**Maximum atomic spin moment and work function of films with (110) faces**

I calculated the maximum atomic spin moment and work function of 7 films with (110) faces with PBEsol, using Quantum ESPRESSO, and collect the results in the table below. For the geometries, I used structures relaxed beforehand with a different method, PBE.

| crystal | crystal structure | film | max. spin moment of an atom (μB) | work function (eV) |
|---|---|---|---|---|
| TiCo(110) | CsCl type | 10.5 Å | 0.5 | 4.2 |
| NiPdPt2(110) | Pmmm | 8.9 Å | 0.9 | 5.5 |
| Fe3Ni5Ru2(110) | – | 9 Å, Ru at the surface | 2.8 | 5.0 |
| LiMnNi(110) | – | 8 Å, Li at the surface | 3.5 | 3.6 |
| Mn2FeCo(110) | F-43m | 4.0 Å | 3.6 | 4.5 |
| MnFeNi(110) | – | 8 Å, Fe at the surface | 3.7 | 4.5 |
| MnPtSb(110) | – | 11 Å, Mn at the surface | 3.9 | 4.6 |

In this set, the maximum atomic spin moment is largest for MnPtSb(110) and smallest for TiCo(110), at 3.9 μB and 0.5 μB respectively. In this table I find no clear relation between the maximum atomic spin moment and the work function.